Point defects in crystals that contain nitrogen: calculated substitution energy, density of states near the Fermi level and distance to the site's neighbours

Using the unnamed code with HSE06, the substitution energy, density of states near the Fermi level and distance to the site's neighbours were calculated for 11 point defects in crystals that contain nitrogen, and the table below presents them side by side.

```
crystal   crystal structure                      defect  substitution energy (eV)  DOS within 0.4 eV of the Fermi level (states/eV per atom)  mean distance to neighbours (Å)
Ti2N               I4_1/amd  Zr-doped, cell of 30 atoms                     0.462                                                       0.31                           2.1800
In8As5N3              I-4m2  Te-doped, cell of 32 atoms                    -0.100                                                       0.08                           2.7773
NbN                 WC type  Ge-doped, cell of 36 atoms                     5.383                                                       0.14                           2.3363
WN                  WC type  Ag-doped, cell of 36 atoms                     0.070                                                       0.30                           2.3506
Ti2InN             P6_3/mmc  Cd-doped, cell of 32 atoms                     0.205                                                       0.40                           3.0184
HfN               rock salt  Re-doped, cell of 32 atoms                     4.644                                                       0.26                           2.2752
TiN               rock salt  Ba-doped, cell of 54 atoms                     9.135                                                       0.30                           2.3956
MoN                P6_3/mmc  Rh-doped, cell of 32 atoms                     2.163                                                       0.30                           2.3006
Ti2AlN             P6_3/mmc  Se-doped, cell of 32 atoms                     5.044                                                       0.34                           2.3075
Nb4N5                  I4/m   P-doped, cell of 36 atoms                     2.958                                                       0.18                           2.4139
Hf2InN             P6_3/mmc  Zr-doped, cell of 32 atoms                    -0.248                                                       0.29                           2.2791
```

Of all the crystals in the table, Cd-doped Ti2InN has the highest density of states near the Fermi level, at 0.40 states/eV per atom, whereas Te-doped In8As5N3 has the lowest density of states near the Fermi level, at 0.08 states/eV per atom. No clear trend emerges when the distance to the site's neighbours is set against the density of states near the Fermi level for the crystals listed here.